This table holds formation energy, net spin moment per atom and volume per atom of 8 crystals that contain aluminium. Each value is a PBE+U result from VASP.

<table>
<tr><th>crystal</th><th>structure</th><th>formation energy (eV/atom)</th><th>net moment per atom (μB)</th><th>volume per atom (Å³)</th></tr>
<tr><td>SrV2Al2O7</td><td>P1</td><td>−2.88</td><td>0.33</td><td>14.35</td></tr>
<tr><td>AlNiCuF6</td><td>P321</td><td>−2.69</td><td>0.22</td><td>11.51</td></tr>
<tr><td>Mn2Al2Bi2O9</td><td>Pbam</td><td>−2.37</td><td>0.00</td><td>13.57</td></tr>
<tr><td>AlInCo2O5</td><td>P6_3/mmc</td><td>−2.08</td><td>0.00</td><td>11.79</td></tr>
<tr><td>EuAl3GaRh</td><td>Pmma</td><td>−0.59</td><td>0.00</td><td>19.24</td></tr>
<tr><td>Gd2Al6PtSi4</td><td>R-3m</td><td>−0.52</td><td>1.10</td><td>19.82</td></tr>
<tr><td>GdAlAg</td><td>P2_1/m</td><td>−0.39</td><td>0.00</td><td>22.23</td></tr>
<tr><td>EuAl4Cu</td><td>Cmcm</td><td>−0.27</td><td>0.00</td><td>18.77</td></tr>
</table>

- Of all entries, GdAlAg shows the largest volume per atom (22.23 Å³) and AlNiCuF6 the smallest (11.51 Å³).
- Crystals with a larger volume per atom mostly have a higher formation energy as well.
- SrV2Al2O7 and AlInCo2O5 go against this. SrV2Al2O7 has the larger volume per atom (14.35 Å³ against 11.79 Å³), yet its formation energy is lower: −2.88 eV/atom against −2.08 eV/atom.
- Likewise, Gd2Al6PtSi4 does not follow the rule when set against EuAl4Cu. Its volume per atom is larger (19.82 Å³ against 18.77 Å³), but its formation energy is lower (−0.52 eV/atom against −0.27 eV/atom).
- Averaged over the 3 crystals that contain oxygen, the volume per atom comes to 13.24 Å³. Over the others it comes to 18.31 Å³.